# Computed band gaps in crystals that contain barium

The following 12 crystals that contain barium are listed with their band gaps, as calculated with LDA in the unnamed program. The column for mean atomic mass is derived from the formula rather than from the calculations.

```
crystal           structure  band gap (eV)  mean atomic mass (u)
BaRe2                P6/mmm           0.00                169.92
BaCeO3                 R-3c           2.25                 65.09
BaRh2As2             I4/mmm           0.00                 98.60
BaPtP                 P2_13           0.00                121.13
BaTiO3               C222_1           1.95                 46.64
BaC2                   R-3m           1.06                 53.78
BaLiF3     cubic perovskite           6.67                 40.25
BaS3                P-42_1m           1.28                 58.38
BaC2                 I4/mmm           1.22                 53.78
BaO2                 I4/mmm           1.93                 56.44
Ba3Zn2As4              C2/m           0.01                 93.60
BaSnO3     cubic perovskite           0.83                 60.81
```

On the whole, the crystals whose mean atomic mass is higher are those whose band gap is smaller. BaCeO3 and BaC2 (R-3m) go against this tendency. The mean atomic mass of BaCeO3 is higher (65.09 u against 53.78 u), while its band gap is larger: 2.25 eV against 1.06 eV.